**Formation energy and volume per atom of crystals that contain nitrogen**

The following table gives calculated values of formation energy and volume per atom for 15 crystals that contain nitrogen. All calculations used rev-vdW-DF2 and were run in VASP.

```
crystal      structure  formation energy (eV/atom)  volume per atom (Å³)
Zr2InN        P6_3/mmc                      −1.207                17.355
Ti2InN        P6_3/mmc                      −1.192                14.286
ScB2N3            R-3c                      −1.151                10.002
ScBN2              R32                      −1.145                11.434
Al2BN3            Amm2                      −1.088                10.988
Ti3N            P6_322                      −1.062                13.678
Al4In2SbN5        P3m1                      −0.882                14.499
AlGa3SbN3         P3m1                      −0.580                15.147
InB7N8            Imm2                      −0.554                10.223
Al3B3PN5         P-6m2                      −0.410                13.385
Al2Ga3Sb2N3        R3m                      −0.233                17.257
B2SbN3            P3m1                      −0.010                11.113
BN           NiAs type                       0.397                 5.425
InB3As2N2         P3m1                       0.689                12.585
GaB3PN3          P-6m2                       1.363                13.579
```

At one end of the formation energy range stands GaB3PN3 with 1.363 eV/atom. At the other end stands Zr2InN with −1.207 eV/atom. Plotting the formation energy against the volume per atom for these entries gives no recognizable trend. Compare Ti3N and GaB3PN3. Their volumes per atom are close (13.678 Å³ and 13.579 Å³), while their formation energies are not (−1.062 eV/atom and 1.363 eV/atom). Averaged over the 3 crystals that contain gallium, the formation energy is 0.183 eV/atom, compared with −0.635 eV/atom for the remaining crystals.